For 9 crystals that contain holmium, the table gives the formation energy and volume per atom obtained from PBE calculations in VASP. The mean atomic mass is not a calculated result but follows from the formula.

| crystal | formation energy (eV/atom) | mean atomic mass (u) | volume per atom (Å³) |
|---|---|---|---|
| Ho3Co2Si7 (Amm2) | -0.670 | 67 | 16.43 |
| Pr3Ho5Cd3Co (P6_3mc) | -0.200 | 137 | 27.97 |
| Tb2HoNi4Ge4 (Immm) | -0.721 | 92 | 16.89 |
| HoNiSn3Sb (Cmmm) | -0.345 | 117 | 23.70 |
| HoCoNiSb2 (P4/nmm) | -0.472 | 105 | 19.32 |
| HoNi2RhGe2 (Cmmm) | -0.623 | 88 | 15.57 |
| HoGa2Ni3 (P-62m) | -0.560 | 80 | 14.99 |
| HoNiSi (Pnma) | -0.831 | 84 | 16.80 |
| Ho2Y2Ni9Ge5 (R-3m) | -0.561 | 78 | 15.28 |

- Of all entries, Pr3Ho5Cd3Co shows the largest volume per atom and HoGa2Ni3 the smallest, with 27.97 Å³ and 14.99 Å³ respectively.
- Where the mean atomic mass is higher, the volume per atom is usually larger too.
- Compare HoGa2Ni3 and Ho3Co2Si7. Although the mean atomic mass of HoGa2Ni3 is higher (80 u against 67 u), its volume per atom (14.99 Å³) is smaller than the 16.43 Å³ of Ho3Co2Si7.
- On average, the volume per atom is 21.24 Å³ for the 3 crystals that contain cobalt and 17.20 Å³ for the rest.